Electron–phonon coupling constant, c-axis product of resistivity and mean free path and lattice parameter a of crystals of space group I4/mcm

7 crystals of space group I4/mcm, electron–phonon coupling constant, c-axis product of resistivity and mean free path and lattice parameter a. All values calculated with PBEsol in the unnamed code.

| crystal | electron–phonon coupling λ | c-axis product of resistivity and mean free path (×10⁻¹⁶ Ω m²) | a (Å) |
|---|---|---|---|
| Na2Au | 0.193 | 8.912 | 7.280 |
| Hf2Ge | 0.272 | 10.201 | 6.555 |
| Zr2Si | 0.210 | 12.255 | 6.555 |
| VSb2 | 0.588 | 11.791 | 6.515 |
| Hf2Si | 0.248 | 11.022 | 6.507 |
| Ta2Si | 0.371 | 15.893 | 6.139 |
| Ta2Co | 0.452 | 12.529 | 6.059 |

Electron–phonon coupling constant: maximum 0.588 (VSb2), minimum 0.193 (Na2Au). As a tendency, electron–phonon coupling constant is smaller in crystals whose lattice parameter a is larger. Compare VSb2 and Ta2Si: lattice parameter a 6.515 Å against 6.139 Å, electron–phonon coupling constant 0.588 against 0.371. Here the larger lattice parameter a comes with an electron–phonon coupling constant that is larger.